### Crystals of space group P-3m1 that contain tantalum: Fermi velocity and volume per atom

VASP calculations with r2SCAN gave the Fermi velocity and volume per atom of the 8 crystals of space group P-3m1 that contain tantalum set out in the table.

| crystal | mean Fermi velocity (×10⁵ m/s) | volume per atom (Å³) |
|---|---|---|
| TiTa | 3.035 | 17.9 |
| TaAlN2 | 5.432 | 9.6 |
| TaNbN2 | 4.372 | 10.8 |
| TaW2 | 7.301 | 16.5 |
| ScTa | 2.276 | 20.7 |
| ZrTa | 2.787 | 20.6 |
| TaWN2 | 6.220 | 10.4 |
| HfTa | 3.162 | 20.1 |

By and large, the Fermi velocity falls as the volume per atom rises. Crystals whose volume per atom is larger tend to have a Fermi velocity that is lower. Compare TaW2 and TaAlN2. Although TaW2 has the larger volume per atom (16.5 Å³, with 9.6 Å³ for TaAlN2), its Fermi velocity is higher, at 7.301 ×10⁵ m/s against 5.432 ×10⁵ m/s.

Mean Fermi velocity: 5.341 ×10⁵ m/s for the 3 crystals that contain nitrogen, 3.712 ×10⁵ m/s for all the others. The Fermi velocity is highest for TaW2 (7.301 ×10⁵ m/s) and lowest for ScTa (2.276 ×10⁵ m/s). In the series TiTa 3.035 ×10⁵ m/s, ZrTa 2.787 ×10⁵ m/s, HfTa 3.162 ×10⁵ m/s, only one element is swapped for the next one down its group, and the Fermi velocity does not move in one direction all the way.